Calculations with PET-MAD-S 1.6+D3(BJ) in UPET 0.3.1 provided the density and volume per atom of the 14 crystals that contain selenium listed here. The column with the mean atomic mass follows from the formula alone.

| crystal | structure | density (g/cm³) | mean atomic mass (u) | volume per atom (Å³) |
|---|---|---|---|---|
| Rb4SeS | P4/mmm | 3.1 | 75 | 40.0 |
| Sb4Te3Se3 | C2/m | 6.0 | 111 | 30.4 |
| Cd5PbSe3S3 | Cm | 5.5 | 92 | 27.8 |
| W3MoSe12 | P4 | 6.1 | 100 | 27.3 |
| Bi4Sb4TeSe6S5 | Pm | 6.3 | 104 | 27.3 |
| Mg3TeSeS | P3m1 | 3.2 | 52 | 26.8 |
| Mg3CdSe4 | Cm | 3.9 | 63 | 26.5 |
| AlGa2InSe4 | P3m1 | 4.9 | 75 | 25.5 |
| Zr2HfSe6 | R-3 | 6.1 | 93 | 25.2 |
| Sn4Se3S5 | P3m1 | 5.0 | 73 | 24.1 |
| Sn2SeS3 | Pmc2_1 | 4.8 | 69 | 23.8 |
| W2TeSe3 | P3m1 | 9.3 | 122 | 21.8 |
| Mo2SeS3 | C2/m | 5.5 | 61 | 18.6 |
| W4SeS7 | Cm | 7.8 | 87 | 18.3 |

Of the crystals listed, W2TeSe3 has the highest density (9.3 g/cm³) and Rb4SeS the lowest (3.1 g/cm³). As a tendency, the mean atomic mass is higher for the crystals with a higher density. Mo2SeS3 and Rb4SeS run against this tendency. The density is 5.5 g/cm³ for Mo2SeS3 and 3.1 g/cm³ for Rb4SeS, but the mean atomic mass of Mo2SeS3, 61 u, is lower than that of Rb4SeS, 75 u. Despite heavier atoms, Rb4SeS is less dense than Mo2SeS3. The reason is the larger volume per atom in Rb4SeS: 40.0 Å³, against 18.6 Å³. Crystals that contain tungsten, 3 in this table, reach a mean density of 7.7 g/cm³. The remaining crystals have a mean of 4.9 g/cm³.